Calculated linear thermal expansion coefficient at 300 K and Debye temperature for crystals that contain scandium

We consider 17 crystals that contain scandium. Their linear thermal expansion coefficient at 300 K and Debye temperature were computed in VASP 6.6.1 at the PBEsol level and are listed below.

\begin{tabular}{lrrr}
\hline
crystal & structure & linear thermal expansion at 300 K (×10⁻⁶/K) & elastic Debye temperature (K) \\
\hline
Sc2ZrB6 & R-3m & 5.24 & 1053.10 \\
ScPO4 & I4\_1/amd & 5.38 & 726.71 \\
ScAsO4 & I4\_1/amd & 4.62 & 595.08 \\
ScHf3N4 & Pm-3m & 6.01 & 579.69 \\
ScVO4 & Cmcm & 5.06 & 520.29 \\
ScGaN2 & P3m1 & 3.57 & 505.12 \\
Sc2AsP & P4/mmm & 10.00 & 468.53 \\
ScNi2 & cubic Laves & 10.88 & 448.18 \\
ScAlRh2 & P4/mmm & 8.90 & 444.99 \\
LaScP2 & P4/mmm & 13.09 & 392.95 \\
Na3Sc2InS6 & C2/m & 17.10 & 388.55 \\
YScN2 & R3m & 3.86 & 375.77 \\
ScRu & CsCl type & 8.95 & 365.99 \\
ScGaCu2 & Heusler & 16.08 & 341.62 \\
LuMg3Sc2 & P-3m1 & 14.11 & 302.81 \\
ScCd & CsCl type & 12.44 & 292.18 \\
ScAlAu2 & Heusler & 15.05 & 197.77 \\
\hline
\end{tabular}

The linear thermal expansion coefficient at 300 K and the Debye temperature tend to move in opposite directions. Where the linear thermal expansion coefficient at 300 K is larger, the Debye temperature is mostly lower. ScHf3N4 is an exception. Its linear thermal expansion coefficient at 300 K is larger than that of YScN2 (6.01 ×10⁻⁶/K against 3.86 ×10⁻⁶/K). Yet its Debye temperature, 579.69 K, is higher than that of YScN2, 375.77 K. The linear thermal expansion coefficient at 300 K spans a range from 3.57 ×10⁻⁶/K for ScGaN2 to 17.10 ×10⁻⁶/K for Na3Sc2InS6. On average, the linear thermal expansion coefficient at 300 K is 4.48 ×10⁻⁶/K for the 3 crystals that contain nitrogen, and 10.49 ×10⁻⁶/K for the rest.